**Volume per atom and density of crystals of space group P-4m2**

Here are the volume per atom and density of 18 crystals of space group P-4m2, as obtained from LDA calculations with VASP.

```
crystal     volume per atom (Å³)  density (g/cm³)
ZnCuO2                      11.0             6.05
Cu3PtAs2                    14.3            10.40
MgHgTe2                     33.0             6.04
Ga3AlAs4                    22.2             5.01
Ni2RuSi3                    13.0             6.46
MgCdTe2                     32.8             4.96
TaNb3Co8                    11.9            10.82
Mg3MnTe4                    31.2             4.25
GaSbN2                      14.2             6.44
W7Mo                        15.6            18.40
Cd2TeS                      28.3             5.63
YTaO4                       11.0             8.42
MnCoNi3Pt3                  12.3            14.83
BiSbO4                      12.3             8.85
MgZnTe2                     29.7             4.81
HfSnC2                      15.6             8.56
WMo3N2                      11.7            11.87
SiGe2Pb                     25.6             6.17
```

For MgZnTe2 29.7 Å³, MgCdTe2 32.8 Å³, MgHgTe2 33.0 Å³, where only one element moves down the group, the volume per atom goes up each time. There is a tendency for the density to be lower where the volume per atom is larger.

Compare W7Mo with ZnCuO2: at 15.6 Å³ against 11.0 Å³, the volume per atom of W7Mo is larger, while its density of 18.40 g/cm³ is higher than the 6.05 g/cm³ of ZnCuO2. The mean atomic mass explains why W7Mo ends up denser than ZnCuO2 despite its larger volume per atom: 172.85 u versus 40.23 u. With density equal to mean atomic mass over volume per atom, the heavier atoms decide the comparison. Of these crystals, 5 contain tellurium. Their mean volume per atom is 31.0 Å³, while the others have a mean of 14.7 Å³.